Defect formation energy, maximum shift of a host atom and outward shift of the neighbours across point defects in crystals that contain platinum

Table entries give the defect formation energy, maximum shift of a host atom and outward shift of the neighbours for 10 point defects in crystals that contain platinum. These values come from PET-OMat-S calculations carried out in UPET 0.3.1.

| crystal | crystal structure | defect | defect formation energy (eV) | max. shift of a host atom (Å) | mean outward shift of neighbours (Å) |
|---|---|---|---|---|---|
| AuPt7 | Fm-3m | Au vacancy, cell of 31 atoms | 0.3 | 0.1 | -0.08 |
| NaPt3B | P6/mmm | Na vacancy (14-fold site), cell of 29 atoms | 1.5 | 0.5 | -0.06 |
| Zr2TiPtSi4 | Pm | Si vacancy (next to 2 Pt, 2 Si, 2 Ti and 3 Zr), cell of 31 atoms | 0.7 | 0.1 | -0.04 |
| PtMo3 | Pm-3n | Mo vacancy, cell of 31 atoms | 2.1 | 0.1 | -0.03 |
| PtRh | R-3m | Rh-on-Pt antisite, cell of 32 atoms | -0.1 | 0.0 | -0.02 |
| PdPtSi | P-62m | Si vacancy (next to 6 Pd and 3 Pt), cell of 26 atoms | 2.5 | 0.2 | 0.00 |
| Pt2W | Immm | Pt-on-W antisite, cell of 27 atoms | -0.3 | 0.0 | 0.03 |
| PtRu2 | Immm | Pt-on-Ru antisite, cell of 27 atoms | -0.1 | 0.0 | 0.03 |
| Al2PtRh | P4/mmm | Al-on-Pt antisite, −2.25% biaxial strain in the (001) plane, cell of 32 atoms | 1.6 | 0.2 | 0.07 |
| PtTe2 | CdI2 type | Te-on-Pt antisite, cell of 27 atoms | 2.6 | 0.3 | 0.28 |

The defect formation energy ranges from -0.3 eV for the Pt-on-W antisite in Pt2W to 2.6 eV for the Te-on-Pt antisite in PtTe2. Crystals with a larger maximum shift of a host atom tend to have a higher defect formation energy as well. The Na vacancy in NaPt3B and the Si vacancy in PdPtSi run against this tendency. The Na vacancy in NaPt3B has the larger maximum shift of a host atom (0.5 Å against 0.2 Å), yet its defect formation energy is lower (1.5 eV against 2.5 eV).